The following table collects the calculated mean nearest-neighbour distance, band gap, formation energy and effective hole mass of 10 crystals that contain selenium. The calculations were carried out in the unnamed code at the r2SCAN level.

| crystal | structure | mean nearest-neighbour distance (Å) | band gap (eV) | formation energy (eV/atom) | hole mass (mₑ) |
|---|---|---|---|---|---|
| LaYSe3 | Pnma | 2.8516 | 2.22 | -2.274 | 0.5 |
| BaSe3 | Cmcm | 2.5955 | 0.45 | -1.183 | 0.4 |
| Sr3SnSe | P3m1 | 3.2155 | 0.81 | -1.040 | 0.7 |
| Li2TaNbSe6 | R3 | 2.4761 | 0.90 | -0.922 | 2.5 |
| MgInAsSe | R3m | 2.6080 | 1.03 | -0.870 | 0.2 |
| CaAl4As4Se | R3m | 2.4912 | 1.61 | -0.830 | 0.4 |
| Zn2TeSe | Cm | 2.5040 | 1.57 | -0.687 | 0.2 |
| AlCd2AuSe4 | I-42m | 2.4937 | 0.68 | -0.667 | 0.3 |
| MgCu2SiSe4 | I-42m | 2.3656 | 1.24 | -0.640 | 0.4 |
| NaLiCu2Se2 | Immm | 2.4078 | 1.22 | -0.622 | 1.0 |

The largest mean nearest-neighbour distance in the table belongs to Sr3SnSe, with 3.2155 Å, and the smallest to MgCu2SiSe4, with 2.3656 Å. The mean nearest-neighbour distance and the formation energy tend to move in opposite directions across the table. A counterexample is provided by Zn2TeSe and Li2TaNbSe6. The mean nearest-neighbour distance is 2.5040 Å for Zn2TeSe and 2.4761 Å for Li2TaNbSe6, so that of Zn2TeSe is larger. The formation energy is -0.687 eV/atom for Zn2TeSe and -0.922 eV/atom for Li2TaNbSe6, so that of Zn2TeSe is higher.